### Results for crystals that contain zirconium: Poisson's ratio, bulk modulus and Young's modulus

Listed below are 16 crystals that contain zirconium together with their Poisson's ratio, bulk modulus and Young's modulus. These values were obtained from EAM calculations in LAMMPS.

```
crystal     structure  Poisson's ratio  bulk modulus (GPa)  Young's modulus (GPa)
ZrTa             R-3m             0.40                 111                     70
ZrCu4Pd3        Im-3m             0.41                 130                     72
ZrAg             R-3m             0.38                 109                     77
MgZr2Ti        P4/mmm             0.35                 102                     89
ZrAg5           F-43m             0.35                 107                     99
Zr2FeAu3         R-3m             0.39                 171                    115
ZrPd5           F-43m             0.38                 185                    129
ZrTa             Cmmm             0.34                 148                    140
ZrTa        CsCl type             0.34                 149                    144
ZrW              Cmmm             0.36                 171                    146
ZrNi3      Cu3Au type             0.32                 134                    146
Zr2Co3Ni         R-3m             0.32                 160                    170
Zr2FeNi3         R-3m             0.30                 162                    191
ZrAlFe4          Pmma             0.30                 173                    210
ZrMo2     cubic Laves             0.33                 227                    238
ZrTiW12          Cmmm             0.29                 264                    327
```

Of the crystals in the table, ZrTiW12 has the highest Young's modulus, at 327 GPa, and ZrTa (R-3m) has the lowest, at 70 GPa. A tendency is apparent: where the Young's modulus is higher, the Poisson's ratio is usually lower. This does not hold for ZrPd5 and MgZr2Ti. The Young's modulus is 129 GPa for ZrPd5 and 89 GPa for MgZr2Ti, whereas the Poisson's ratio is 0.38 for ZrPd5 and 0.35 for MgZr2Ti, so that the Poisson's ratio of ZrPd5 is higher.